We calculated the defect formation energy, maximum shift of a host atom, outward shift of the neighbours and maximum atomic spin moment of 8 point defects in crystals that contain oxygen with r2SCAN, using the unnamed code. The results are collected in the table.

| crystal | crystal structure | defect | defect formation energy (eV) | max. shift of a host atom (Å) | mean outward shift of neighbours (Å) | max. spin moment of an atom (μB) |
|---|---|---|---|---|---|---|
| WMoO6 | P4cc | Mo vacancy, cell of 31 atoms | 17.51 | 1.8 | -0.409 | 0.32 |
| Al2O3 | R-3c | Al vacancy, cell of 39 atoms | 12.83 | 0.3 | 0.159 | 0.53 |
| MgAlInO4 | R3m | Al vacancy, cell of 27 atoms | 12.38 | 0.4 | 0.191 | 0.66 |
| MgZnO2 | P3m1 | Zn vacancy (site 1 of 3), cell of 47 atoms | 5.90 | 0.1 | 0.087 | 0.19 |
| LiAlO2 | P4_12_12 | Li vacancy, cell of 31 atoms | 5.71 | 0.1 | 0.127 | 0.17 |
| NiSbO3 | R3 | Sb-on-Ni antisite (site 1 of 2), cell of 40 atoms | 2.92 | 0.5 | 0.161 | 1.58 |
| ZnO | rock salt | Zn vacancy, cell of 53 atoms | 1.40 | 0.1 | 0.131 | 0.09 |
| LiNiP2O7 | C2 | O vacancy (site 2 of 4), cell of 32 atoms | 0.70 | 1.2 | 1.134 | 1.68 |

The maximum atomic spin moment ranged from 0.09 μB for the Zn vacancy in ZnO to 1.68 μB for the O vacancy in LiNiP2O7. There was a general trend in the table for the outward shift of the neighbours to be larger when the maximum atomic spin moment was larger. The Mo vacancy in WMoO6 and the Zn vacancy in ZnO went against the tendency. The maximum atomic spin moment was larger for the Mo vacancy in WMoO6 (0.32 μB) than for the Zn vacancy in ZnO (0.09 μB), while the outward shift of the neighbours of the Mo vacancy in WMoO6 (-0.409 Å) was smaller than that of the Zn vacancy in ZnO (0.131 Å). All defects were treated as neutral. Their energies refer to atoms exchanged with the pure elements.